## Comparing antimony-doped crystals that contain germanium by substitution energy and maximum gap near the Fermi level

The table below lists the substitution energy and maximum gap near the Fermi level of 13 antimony-doped crystals that contain germanium, all calculated with PBE in VASP 6.6.1.

```
crystal	crystal structure	defect	substitution energy (eV)	max. gap near the Fermi level (eV)
GeSe	–	Sb-doped, sheet, cell of 32 atoms	1.774	1.26
Si5Ge	P3m1	Sb-doped, cell of 36 atoms	1.143	0.39
Si7Ge3	Imm2	Sb-doped, cell of 30 atoms	1.073	0.53
SiGe5N8	I-4	Sb-doped, cell of 28 atoms	3.488	1.13
Si3Ge3N8	P31c	Sb-doped, cell of 28 atoms	6.085	1.32
GeSn2Te2S	P3m1	Sb-doped, cell of 24 atoms	0.577	0.37
SiGe	wurtzite	Sb-doped, cell of 36 atoms	1.056	0.26
Ge3N4	P6_3/m	Sb-doped, cell of 28 atoms	3.308	1.25
Si3Ge5	P3m1	Sb-doped, cell of 32 atoms	0.860	0.23
Si5Ge3	R3m	Sb-doped, cell of 32 atoms	1.010	0.46
ZrSi2Ge2SnN8	Pm	Sb-doped, cell of 42 atoms	2.672	1.43
SiGe2Sn3N8	Pm	Sb-doped, cell of 42 atoms	1.533	0.62
Si3GeSn2N8	Pm	Sb-doped, cell of 28 atoms	4.860	1.03
```

As a general pattern, the maximum gap near the Fermi level tends to be larger where the substitution energy is higher. Some crystals may not follow it. Looking closely, Sb-doped Si3GeSn2N8 and Sb-doped GeSe do not fit the pattern. The substitution energy is 4.860 eV for Sb-doped Si3GeSn2N8 and 1.774 eV for Sb-doped GeSe, while the maximum gap near the Fermi level is 1.03 eV for Sb-doped Si3GeSn2N8 and 1.26 eV for Sb-doped GeSe, so the maximum gap near the Fermi level of Sb-doped Si3GeSn2N8 is smaller. Here every defect is neutral, and the energies assume that atoms are exchanged with the pure elements.